## Electron affinity and band gap of films with (11-20) faces that contain phosphorus

The table below holds calculated values of electron affinity and band gap for 7 films with (11-20) faces that contain phosphorus. All of them come from PBEsol+D3(BJ) runs in GPAW. A relaxation with r2SCAN provides the crystal structures used here.

| crystal | crystal structure | film | electron affinity (eV) | band gap (eV) |
|---|---|---|---|---|
| InBP2(11-20) | R3m | 5.4 Å | 4.017 | 0.196 |
| Al2InP3(11-20) | P3m1 | 6.0 Å | 4.866 | 0.550 |
| AlInSbP(11-20) | R3m | 10.7 Å | 4.109 | 0.827 |
| Al2GaAs2P(11-20) | P3m1 | 7.9 Å | 4.233 | 1.138 |
| Ga2AsP(11-20) | R3m | 7.8 Å | 4.007 | 1.139 |
| GaInSbP(11-20) | P3m1 | 4.2 Å | 3.897 | 1.375 |
| InP(11-20) | wurtzite | 8.4 Å | 3.948 | 1.453 |

A larger band gap tends to go with a smaller electron affinity. Al2GaAs2P(11-20) breaks the pattern relative to InBP2(11-20). Its band gap is larger (1.138 eV against 0.196 eV), and still its electron affinity is larger (4.233 eV against 4.017 eV). Crystals that contain aluminium (3 of them) reach a mean electron affinity of 4.403 eV, against 3.967 eV for the rest.